**Calculated volume per atom and density of crystals that contain thallium**

In the table that follows, each of 19 crystals that contain thallium is listed with its volume per atom and density, as calculated in CP2K with PBE+D3(BJ).

| crystal | structure | volume per atom (Å³) | density (g/cm³) |
|---|---|---|---|
| Ca2LiTl | Heusler | 27.5 | 4.408 |
| Cs2TlBiBr6 | Fm-3m | 42.8 | 4.496 |
| Cs2TlBiBr6 | P4/mmm | 42.5 | 4.522 |
| RbTlSn2I6 | P4/mmm | 47.2 | 4.536 |
| GaTlSeS | P3m1 | 26.2 | 6.102 |
| GaTlGe2Te2 | R3m | 30.0 | 6.227 |
| GaTlTeSe | P-6m2 | 30.3 | 6.591 |
| TlCuSe2 | I-42d | 25.8 | 6.864 |
| KTlO2 | R-3m | 16.2 | 7.068 |
| Tl2Te5 | I4/m | 34.7 | 7.162 |
| CaTl | CsCl type | 28.2 | 7.207 |
| MgTl2As2 | R-3m | 26.7 | 7.246 |
| NaTlO2 | R-3m | 13.9 | 7.753 |
| TlSbO2 | P4mm | 19.1 | 7.799 |
| Tl4AsF | R-3m | 27.0 | 9.351 |
| Tl3Ag | Fm-3m | 26.3 | 11.369 |
| TlAg3 | Fm-3m | 18.9 | 11.585 |
| TlAg | CsCl type | 22.3 | 11.601 |
| TlAuO2 | R-3m | 14.8 | 12.190 |

The density is highest for TlAuO2, at 12.190 g/cm³, and lowest for Ca2LiTl, at 4.408 g/cm³. There is a general tendency for the volume per atom to be smaller in crystals whose density is higher, even if not every pair follows it. One exception is Tl4AsF compared with KTlO2. Its density of 9.351 g/cm³ exceeds the 7.068 g/cm³ of KTlO2, while its volume per atom of 27.0 Å³ is larger than the 16.2 Å³ of KTlO2. The larger volume per atom of Tl4AsF would by itself lower its density, yet Tl4AsF is still denser than KTlO2. What makes the difference is that its atoms are heavier on average, 151.9 u against 68.9 u, and since density is mean atomic mass divided by volume per atom, this is enough to reverse the order.